Distance to the site's neighbours and change in volume per atom for a set of point defects in crystals that contain antimony

The table below lists the distance to the site's neighbours and change in volume per atom of 10 point defects in crystals that contain antimony, all calculated with LDA in CP2K.

\begin{tabular}{lrrrr}
\hline
crystal & crystal structure & defect & mean distance to neighbours (Å) & change in volume (\%) \\
\hline
GeSnSb2 & I-42d & 12.5\% Bi & 3.12 & 0.686 \\
SbTe & P-3m1 & 16.7\% Bi & 2.96 & 1.157 \\
Ge2BiSbTe5 & Cm & Si-doped, cell of 36 atoms & 2.88 & -1.485 \\
Ge2SbAsTe5 & P3m1 & Si-doped, cell of 36 atoms & 2.88 & -0.406 \\
Bi3SbTe6 & R3m & 16.7\% As & 2.84 & -5.729 \\
GaInSbAs & R3m & Pb-doped, cell of 28 atoms & 2.76 & 1.092 \\
In4Sb2AsP & Cm & 25\% Si, +3\% biaxial strain in the (001) plane & 2.60 & -3.186 \\
Ga6SbAs5 & P3m1 & In-doped, cell of 36 atoms & 2.59 & 1.224 \\
Al2SbAs & R3m & 12.5\% Si & 2.41 & -1.661 \\
CsSbO3 & cubic perovskite & 25\% Sn & 2.12 & -0.095 \\
\hline
\end{tabular}

The distance to the site's neighbours ranges from 2.12 Å for CsSbO3 with 25% Sn up to 3.12 Å for GeSnSb2 with 12.5% Bi. Sorting the crystals by change in volume per atom does not bring any clear order to the distance to the site's neighbours.